# Volume per atom, Fermi velocity and density for a set of crystals that contain niobium: calculated values

This section reports calculated volume per atom, Fermi velocity and density for 7 crystals that contain niobium. All values were obtained with vdW-DF-cx as implemented in SIESTA.

| crystal | structure | volume per atom (Å³) | mean Fermi velocity (×10⁵ m/s) | density (g/cm³) |
|---|---|---|---|---|
| NbS2 | R3m | 18.79 | 2.4 | 4.627 |
| TiNbC | P3m1 | 13.29 | 2.7 | 6.363 |
| NbS | NiAs type | 15.35 | 5.3 | 6.761 |
| NbVSi2 | Immm | 14.32 | 5.3 | 5.797 |
| NbS | WC type | 15.42 | 5.7 | 6.729 |
| NbW | Cmmm | 16.57 | 7.8 | 13.863 |
| NbMo2 | Fmmm | 16.12 | 8.0 | 9.780 |

The Fermi velocity ranges from 2.4 ×10⁵ m/s for NbS2 to 8.0 ×10⁵ m/s for NbMo2. In general, the density is higher where the Fermi velocity is higher, with some exceptions. The tendency does not hold for NbVSi2 and TiNbC: with 5.3 ×10⁵ m/s the Fermi velocity of NbVSi2 is higher than the 2.7 ×10⁵ m/s of TiNbC, while the density of NbVSi2, 5.797 g/cm³, is lower than that of TiNbC, 6.363 g/cm³.